Calculated with PBEsol in GPAW, the degree of spin polarisation near the Fermi level and formation energy of 14 crystals that contain platinum are collected in the table below.

| crystal | structure | degree of spin polarisation (%) | formation energy (eV/atom) |
|---|---|---|---|
| Fe2Co5Pt3 | P3m1 | 54.9 | 0.10 |
| FeCo2Ni4Pt | P-4m2 | 61.8 | −0.04 |
| VPtSi | half-Heusler | 95.4 | −0.45 |
| Fe2PdPt | C2/m | 57.9 | −0.03 |
| Mn2Zn4FePt | Pmmm | 50.5 | −0.07 |
| Fe2Ni5Pt | Cmmm | 58.0 | −0.11 |
| NiPd2Pt2Ge | Pmmm | 38.8 | −0.10 |
| MnNiPtGe | F-43m | 20.7 | −0.21 |
| Ni2PdPt | Pmm2 | 68.9 | 0.00 |
| Fe6CoNi2Pt | P4mm | 42.3 | −0.01 |
| MnCoPdPt | P4mm | 57.8 | −0.04 |
| MnCo2Ni2Pt3 | P4mm | 17.9 | −0.02 |
| FeCo3Ni3Pt | P-4m2 | 60.3 | −0.04 |
| CoPd4PtSi3 | Pm | 40.1 | −0.59 |

The formation energy gives no clear indication of the degree of spin polarisation near the Fermi level here. At 0.10 eV/atom, the formation energy of Fe2Co5Pt3 is the highest in the set. That of CoPd4PtSi3, −0.59 eV/atom, is the lowest. The 7 crystals that contain iron have a mean formation energy of −0.03 eV/atom, the others one of −0.20 eV/atom.